Calculated effective electron mass, band gap, lattice parameter a and formation energy of crystals of space group P3

The table lists the effective electron mass, band gap, lattice parameter a and formation energy of 7 crystals of space group P3, calculated with LDA in VASP.

| crystal | electron mass (mₑ) | band gap (eV) | a (Å) | formation energy (eV/atom) |
|---|---|---|---|---|
| Si3SnO8 | 0.7 | 3.4 | 5.1466 | −2.72 |
| Li2SnBiAsS6 | 0.4 | 0.4 | 6.4201 | −0.65 |
| Na2SnBiAsS6 | 0.5 | 0.8 | 6.5267 | −0.65 |
| Tl2SnBiAsS6 | 0.5 | 0.7 | 6.6194 | −0.38 |
| K2SnBiAsS6 | 0.6 | 1.3 | 6.6477 | −0.72 |
| Zn6Te4SeS | 0.1 | 0.7 | 7.1074 | −0.49 |
| Mg6Te4SeS | 0.2 | 1.9 | 7.5636 | −1.00 |

A higher formation energy usually goes together with a smaller band gap in this table. Tl2SnBiAsS6 has a higher formation energy than Li2SnBiAsS6 (−0.38 eV/atom against −0.65 eV/atom), but its band gap is larger (0.7 eV against 0.4 eV). Averaged over the 4 crystals that contain bismuth, the formation energy is −0.60 eV/atom, compared with −1.40 eV/atom for the remaining crystals. With −0.38 eV/atom, Tl2SnBiAsS6 has the highest formation energy in the table, while Si3SnO8 has the lowest, −2.72 eV/atom.